Each of the 6 crystals that contain cobalt in the table has been treated with RPBE in Quantum ESPRESSO 7.5, and the Fermi velocity and maximum atomic spin moment given there are the results of these calculations. Before these calculations, all structures were relaxed with PBE.

| crystal | mean Fermi velocity (×10⁵ m/s) | max. spin moment of an atom (μB) |
|---|---|---|
| Co2Cu (CdI2 type) | 4.1 | 1.730 |
| Fe2CoPd (P4/mmm) | 3.5 | 2.925 |
| Co2NiPd (P-6m2) | 3.1 | 1.919 |
| Co2NiRu (P-6m2) | 2.5 | 1.587 |
| AlCo2Ni (P-6m2) | 1.9 | 1.496 |
| CoBC (P-6m2) | 1.9 | 1.635 |

Broadly speaking, maximum atomic spin moment and Fermi velocity move together: the crystals whose maximum atomic spin moment is larger mostly show a higher Fermi velocity. Counter to this trend, the maximum atomic spin moment of Fe2CoPd (2.925 μB) is larger than that of Co2Cu (1.730 μB), and yet the Fermi velocity of Fe2CoPd (3.5 ×10⁵ m/s) is lower than that of Co2Cu (4.1 ×10⁵ m/s).